### Mean nearest-neighbour distance and density of crystals of space group R3m

What follows is a table of mean nearest-neighbour distance and density for 12 crystals of space group R3m, computed with PET-OMat-S in UPET. Unlike the other columns, the mean atomic mass is simply worked out from the formula and is not a computed result.

```
crystal      mean nearest-neighbour distance (Å)  density (g/cm³)  mean atomic mass (u)
TaAlW5Mo                                    2.72             15.7                 152.9
GaInSb2                                     2.74              5.3                 107.0
CdPbS2                                      2.64              5.2                  95.9
Mg2Zn3Te5                                   2.71              4.7                  88.3
GeSnTeS                                     2.80              5.4                  87.8
Zn3Cd2TeS4                                  2.45              4.7                  67.7
TiTa2Nb2N5                                  2.18             10.3                  66.6
Al3Ga2SbAs4                                 2.50              4.3                  64.2
Si4Pb                                       2.42              4.4                  63.9
ZrHf2SiO8                                   2.05              8.1                  50.4
LuAlO3                                      1.93              7.3                  50.0
Si5GeC2                                     2.08              3.3                  29.6
```

As a rough guide, the crystals whose mean nearest-neighbour distance is larger are mostly also the ones whose mean atomic mass is higher. An example that does not fit is GeSnTeS, whose mean nearest-neighbour distance of 2.80 Å is larger than the 2.72 Å of TaAlW5Mo, while its mean atomic mass, at 87.8 u, is lower than the 152.9 u of TaAlW5Mo. Although TaAlW5Mo and Mg2Zn3Te5 hardly differ in mean nearest-neighbour distance (2.72 Å, 2.71 Å), they differ clearly in mean atomic mass (152.9 u, 88.3 u). The mean nearest-neighbour distance is largest for GeSnTeS (2.80 Å) and smallest for LuAlO3 (1.93 Å).